# Calculated maximum gap near the Fermi level and maximum atomic spin moment for point defects in crystals that contain nitrogen

I ran LDA calculations in CP2K 2026.2 for 10 point defects in crystals that contain nitrogen and collected their maximum gap near the Fermi level and maximum atomic spin moment in the table below. The structures were relaxed beforehand with PBEsol, not with the method used here.

| crystal | crystal structure | defect | max. gap near the Fermi level (eV) | max. spin moment of an atom (μB) |
|---|---|---|---|---|
| MgGa2GeN4 | I-4 | Ge vacancy, cell of 39 atoms | 1.3 | 0.86 |
| Si3Ge3N8 | P-6 | C-doped, cell of 28 atoms | 1.9 | 0.73 |
| ScAlGa2N4 | P-42m | 6.25% C | 1.5 | 0.66 |
| YAl3N4 | Cm | 6.25% C | 1.8 | 0.63 |
| Al3GaB2N6 | Cm | Sn-doped, cell of 36 atoms | 2.4 | 0.39 |
| SiGe5N8 | F-43m | 3.12% C | 1.3 | 0.38 |
| Zr3Si3N8 | R3 | N vacancy (next to 1 Si), cell of 27 atoms | 1.5 | 0.37 |
| ScAl2GaN4 | Pm | Si-doped, cell of 32 atoms | 2.6 | 0.34 |
| ZnSiN2 | P3m1 | Cu interstitial, cell of 37 atoms | 0.8 | 0.30 |
| Ge2SiN4 | P1 | In-doped, cell of 28 atoms | 2.7 | 0.19 |

There is no clear tendency linking maximum atomic spin moment and maximum gap near the Fermi level among these entries. I get the largest maximum gap near the Fermi level for In-doped Ge2SiN4, at 2.7 eV, and the smallest maximum gap near the Fermi level for the Cu interstitial in ZnSiN2, at 0.8 eV.